### Crystals of three elements: calculated bulk modulus, formation energy and shear modulus

Calculated values of bulk modulus, formation energy and shear modulus are given below for 8 crystals of three elements. All were obtained with PBE in SIESTA 5.4.2.

| crystal | structure | bulk modulus (GPa) | formation energy (eV/atom) | shear modulus (GPa) |
|---|---|---|---|---|
| KNa3I4 | Pm-3m | 16.0 | -1.63 | 8 |
| Sr3Ca4La | Im-3m | 18.9 | 0.03 | 10 |
| Cd6SeS5 | P3m1 | 53.9 | -0.67 | 17 |
| CuSnP2 | I-42d | 70.6 | 0.03 | 20 |
| Mg3ScAg4 | Im-3m | 69.0 | -0.23 | 28 |
| YPd3Ge | P4mm | 96.9 | -0.73 | 37 |
| YScN2 | P3m1 | 128.1 | -1.90 | 49 |
| Ta3P2C | R32 | 223.2 | -0.54 | 104 |

A higher shear modulus mostly goes with a higher bulk modulus. The tendency does not hold for Mg3ScAg4 compared with CuSnP2. With shear modulus values of 28 GPa and 20 GPa, their bulk moduli are 69.0 GPa and 70.6 GPa, so the bulk modulus of Mg3ScAg4 is lower. The shear modulus is highest for Ta3P2C, with 104 GPa, and lowest for KNa3I4, with 8 GPa.